The table lists the density of states near the Fermi level, defect formation energy and outward shift of the neighbours of 9 strontium vacancies, calculated with PBEsol in the unnamed plane-wave code.

| crystal | crystal structure | defect | DOS within 0.4 eV of the Fermi level (states/eV per atom) | defect formation energy (eV) | mean outward shift of neighbours (Å) |
|---|---|---|---|---|---|
| Ba2SrSi6 | P-1 | Sr vacancy, cell of 35 atoms | 0.36 | 2.780 | -0.02 |
| SrCu2O3 | Cmmm | Sr vacancy, cell of 35 atoms | 0.31 | 5.974 | 0.14 |
| SrPt3P | P4/nmm | Sr vacancy, cell of 29 atoms | 0.40 | 3.995 | -0.05 |
| Sr2Cd5Pt5 | Amm2 | Sr vacancy, cell of 35 atoms | 0.39 | 2.689 | -0.08 |
| SrZn2Sb2 | P-3m1 | Sr vacancy, cell of 29 atoms | 0.22 | 3.337 | -0.11 |
| Sr2LiGe3 | Pnnm | Sr vacancy (11-fold site), cell of 47 atoms | 0.27 | 2.805 | -0.07 |
| Sr3NbAl2O9 | P-3m1 | Sr vacancy (site 2 of 2), cell of 44 atoms | 0.45 | 8.866 | 0.06 |
| Sr4AlMoO8 | Cmmm | Sr vacancy (site 1 of 2), cell of 27 atoms | 0.00 | 3.895 | 0.09 |
| SrAlGe | P-6m2 | Sr vacancy, cell of 23 atoms | 0.27 | 2.476 | -0.20 |

For the majority of entries, a higher defect formation energy is accompanied by a larger outward shift of the neighbours. The tendency does not hold for the Sr vacancy in SrZn2Sb2 relative to the Sr vacancy in Ba2SrSi6: with 3.337 eV against 2.780 eV, the Sr vacancy in SrZn2Sb2 has the higher defect formation energy, but its outward shift of the neighbours of -0.11 Å is smaller than that of the Sr vacancy in Ba2SrSi6, -0.02 Å. The energies given are for neutral defects, where atoms are exchanged with the pure elements.